### Zinc-doped crystals that contain oxygen: maximum gap near the Fermi level and substitution energy

Calculated maximum gap near the Fermi level and substitution energy are given for 12 zinc-doped crystals that contain oxygen. The calculations used PBEsol and were run in Quantum ESPRESSO.

| crystal | crystal structure | defect | max. gap near the Fermi level (eV) | substitution energy (eV) |
|---|---|---|---|---|
| Al2O3 | R-3c | Zn-doped, cell of 40 atoms | 5.421 | 6.2 |
| ScAlO3 | R32 | Zn-doped, cell of 40 atoms | 4.261 | 5.8 |
| LiAlO2 | P4_12_12 | Zn-doped, cell of 32 atoms | 3.865 | 4.0 |
| Cs2CdSe2O6 | R-3m | Zn-doped, cell of 44 atoms | 3.804 | -0.1 |
| Li3AlGa2O6 | C2/m | Zn-doped, cell of 48 atoms | 3.774 | 4.5 |
| AlGaO3 | R3 | Zn-doped, cell of 40 atoms | 3.593 | 5.8 |
| Li7NbO6 | R3 | Zn-doped, cell of 28 atoms | 3.566 | 3.5 |
| Li2Ta2PbO7 | I4/mmm | Zn-doped, cell of 24 atoms | 2.517 | 2.8 |
| MgCdSn2O6 | R3 | Zn-doped, cell of 40 atoms | 1.759 | -0.4 |
| YCuO2 | R-3m | Zn-doped, cell of 28 atoms | 1.701 | 0.9 |
| LiInO2 | I4_1/amd | Zn-doped, cell of 32 atoms | 1.542 | 2.5 |
| LiAg3O2 | Ibam | Zn-doped, cell of 24 atoms | 0.367 | 1.8 |

At the upper end of the maximum gap near the Fermi level range is Zn-doped Al2O3 with 5.421 eV. At the lower end is Zn-doped LiAg3O2 with 0.367 eV. There is a tendency for the maximum gap near the Fermi level to be larger in crystals whose substitution energy is higher, with some exceptions.

A counterexample is Zn-doped Li2Ta2PbO7 against Zn-doped Cs2CdSe2O6: its substitution energy is higher (2.8 eV against -0.1 eV), but its maximum gap near the Fermi level of 2.517 eV is smaller than the 3.804 eV of Zn-doped Cs2CdSe2O6. The mean maximum gap near the Fermi level is 4.183 eV over the 5 crystals that contain aluminium and 2.179 eV over all other entries.